**Crystals that contain carbon and their calculated formation energy, density of states near the Fermi level and mean nearest-neighbour distance**

Listed here are 6 crystals that contain carbon with their formation energy, density of states near the Fermi level and mean nearest-neighbour distance, calculated at the rev-vdW-DF2 level using CP2K.

| crystal | formation energy (eV/atom) | DOS within 0.2 eV of the Fermi level (states/eV per atom) | mean nearest-neighbour distance (Å) |
|---|---|---|---|
| PbC3 (P-4m2) | 1.637 | 0.37 | 1.861 |
| ZrNbCN (P4/mmm) | −1.158 | 0.37 | 2.258 |
| AlBCS (P3m1) | 0.066 | 0.29 | 1.983 |
| HfTaC2 (P4/mmm) | −0.981 | 0.26 | 2.258 |
| ZrC (rock salt) | −1.003 | 0.15 | 2.345 |
| TiSiC2 (P-6m2) | 0.226 | 0.11 | 1.914 |

Among these crystals, the formation energy reaches its maximum of 1.637 eV/atom for PbC3 and its minimum of −1.158 eV/atom for ZrNbCN. The table shows a general trend of smaller mean nearest-neighbour distances in crystals with higher formation energies. Compared with ZrNbCN, ZrC has a higher formation energy, −1.003 eV/atom against −1.158 eV/atom. Its mean nearest-neighbour distance, however, is larger: 2.345 Å for ZrC and 2.258 Å for ZrNbCN.